Calculated band gap, volume per atom and density of crystals that contain gallium

Band gap, volume per atom and density, calculated with LDA in SIESTA 5.4.2, for 8 crystals that contain gallium. Values are below. Mean atomic mass is not a calculated result. It follows from the formula.

| crystal | structure | band gap (eV) | volume per atom (Å³) | density (g/cm³) | mean atomic mass (u) |
|---|---|---|---|---|---|
| Ga2In2AsN3 | Pmm2 | 0.0 | 15.6 | 6.47 | 60.8 |
| AlGa2InSbAs3 | Cm | 0.0 | 25.3 | 5.15 | 78.5 |
| Ga2PN | P-4m2 | 0.0 | 15.2 | 5.04 | 46.1 |
| Ga3InAsP3 | P3m1 | 0.6 | 21.8 | 4.67 | 61.5 |
| Ga2InP3 | Cm | 1.1 | 21.6 | 4.45 | 57.9 |
| GaAl3N4 | Cm | 3.9 | 10.5 | 4.10 | 25.8 |
| AlGaInP3 | Imm2 | 1.4 | 21.6 | 3.89 | 50.7 |
| Al2GaInP4 | Amm2 | 1.3 | 21.2 | 3.54 | 45.3 |

Where the density is higher, the band gap is mostly smaller. Compare GaAl3N4 and Al2GaInP4. GaAl3N4 has the higher density, 4.10 g/cm³ against 3.54 g/cm³. But its band gap is larger, 3.9 eV against 1.3 eV. Mean band gap for the 3 crystals that contain arsenic: 0.2 eV. For the rest: 1.5 eV. Some of these crystals exist only on paper. Whether all of them can be made is not shown by these calculations.